The following table gives calculated values of minimum direct gap, ionisation energy and electron affinity for 6 sheets that contain aluminium. The calculations were carried out in GPAW at the HSE06@PBE level. The geometries entering the calculations had been obtained earlier by relaxation with r2SCAN+D3(BJ).

| crystal | form | minimum direct gap (eV) | ionisation energy (eV) | electron affinity (eV) |
|---|---|---|---|---|
| AlTe | 2 layers | 2.5 | 5.304 | 3.0 |
| AlSe | 3 layers | 3.0 | 5.324 | 3.3 |
| AlGaTe2 | 2 layers | 2.5 | 5.520 | 3.5 |
| AlHO2 | 2 layers | 6.0 | 6.965 | 0.9 |
| AlCl3 | 2 layers | 6.9 | 8.811 | 1.9 |
| AlClO | single layer | 7.7 | 8.867 | 1.4 |

On the whole, the minimum direct gap is larger where the ionisation energy is higher, even if not every pair of crystals follows this pattern. An exception to the trend appears when AlGaTe2 is compared with AlSe. The ionisation energy of AlGaTe2, 5.520 eV, is higher than that of AlSe, 5.324 eV, and still its minimum direct gap is smaller, 2.5 eV against 3.0 eV.